### Calculated change in volume per atom and distance to the site's neighbours for titanium-doped crystals that contain oxygen

This table holds the change in volume per atom and distance to the site's neighbours of 8 titanium-doped crystals that contain oxygen. The numbers come from MACE-MPA-0+D3(BJ) calculations run in MACE 0.3.16.

```
crystal   crystal structure                                                              defect  change in volume (%)  mean distance to neighbours (Å)
AlInO3             P6_3/mmc                                          Ti-doped, cell of 40 atoms                  1.19                             1.92
GaIn3O6                  R3                                          Ti-doped, cell of 40 atoms                  0.42                             2.01
LiNbO2             P6_3/mmc  Ti-doped, +1% biaxial strain in the (0001) plane, cell of 32 atoms                 -0.25                             2.11
YVO4               I4_1/amd                                          Ti-doped, cell of 36 atoms                  0.57                             1.82
KNbO3                   R3m                                          Ti-doped, cell of 35 atoms                 -1.04                             1.87
CaWO4                I4_1/a                                          Ti-doped, cell of 24 atoms                 -3.94                             1.88
NbCuO3                 R-3c                                          Ti-doped, cell of 40 atoms                 -1.27                             2.00
LiNbZnO4             P4_122                                          Ti-doped, cell of 28 atoms                 -1.35                             2.00
```

The distance to the site's neighbours spans from 1.82 Å for Ti-doped YVO4 to 2.11 Å for Ti-doped LiNbO2. The change in volume per atom does not tell you much about the distance to the site's neighbours here. We see no clear trend. Group the crystals by whether they contain niobium. The 4 that do have a mean distance to the site's neighbours of 2.00 Å. Those that do not have a mean of 1.91 Å.